The lattice parameter c, formation energy and minimum optical phonon frequency of 9 crystals of space group Pmn2_1 are listed below. They were computed with VASP 6.6.1, using LDA.

```
crystal  c (Å)  formation energy (eV/atom)  min. optical phonon at Γ (cm⁻¹)
InPt2As  6.060                     -0.4049                            55.91
IrSbS    6.008                     -0.5648                            94.60
PdPtSi2  5.956                     -0.6940                            63.59
In2AsP   5.918                     -0.2056                            50.54
Al2SbAs  5.859                     -0.2799                            58.24
Al2AsP   5.533                     -0.5309                            87.78
Ga2AsP   5.488                     -0.3598                            74.41
ScVSi2   4.976                     -0.6731                           167.08
Al2AsN   4.725                     -0.8506                            91.66
```

The minimum optical phonon frequency of ScVSi2 is 167.08 cm⁻¹, the highest in the table. The minimum optical phonon frequency of In2AsP is 50.54 cm⁻¹, the lowest. As a tendency, the formation energy is lower in crystals whose minimum optical phonon frequency is higher. This does not hold for every pair. The tendency fails for IrSbS and PdPtSi2. Of the two, IrSbS has the higher minimum optical phonon frequency, with 94.60 cm⁻¹ against 63.59 cm⁻¹. But the formation energy of IrSbS is higher: -0.5648 eV/atom against -0.6940 eV/atom. The tendency also fails for ScVSi2 and Al2AsN. Of the two, ScVSi2 has the higher minimum optical phonon frequency, 167.08 cm⁻¹ against 91.66 cm⁻¹. Even so, its formation energy of -0.6731 eV/atom is higher than the value of -0.8506 eV/atom for Al2AsN. The mean minimum optical phonon frequency is 69.76 cm⁻¹ for the 6 crystals that contain arsenic. It is 108.42 cm⁻¹ for the remaining crystals.